# Calculation of work function, band gap and mean nearest-neighbour distance for films that contain oxygen

Below, 7 films that contain oxygen are listed together with their work function, band gap and mean nearest-neighbour distance, which were obtained from vdW-DF-C09 calculations in SIESTA 5.4.2.

\begin{tabular}{lrrrrr}
\hline
crystal & crystal structure & film & work function (eV) & band gap (eV) & mean nearest-neighbour distance (Å) \\
\hline
TiWO4(010) & Cmmm & 3.5 Å & 4.59 & 0.000 & 1.9290 \\
TiNbO4(010) & Cmmm & 13.6 Å & 4.41 & 0.000 & 1.9424 \\
Ag3O4(010) & P2\_1/c & 9.2 Å & 6.26 & 0.000 & 2.0434 \\
V5Se2O8(100) & – & 11 Å, Se at the surface & 5.19 & 0.000 & 1.9218 \\
VO2(100) & – & 11 Å, O at the surface & 5.65 & 0.000 & 1.8483 \\
V5S2O8(100) & – & 11 Å, S at the surface & 5.70 & 0.000 & 1.9038 \\
RuO2(100) & rutile & 4.5 Å & 5.51 & 0.000 & 1.9027 \\
\hline
\end{tabular}

The values show no evident connection between the mean nearest-neighbour distance and the work function. The largest mean nearest-neighbour distance in the table is found for Ag3O4(010) (2.0434 Å), the smallest for VO2(100) (1.8483 Å).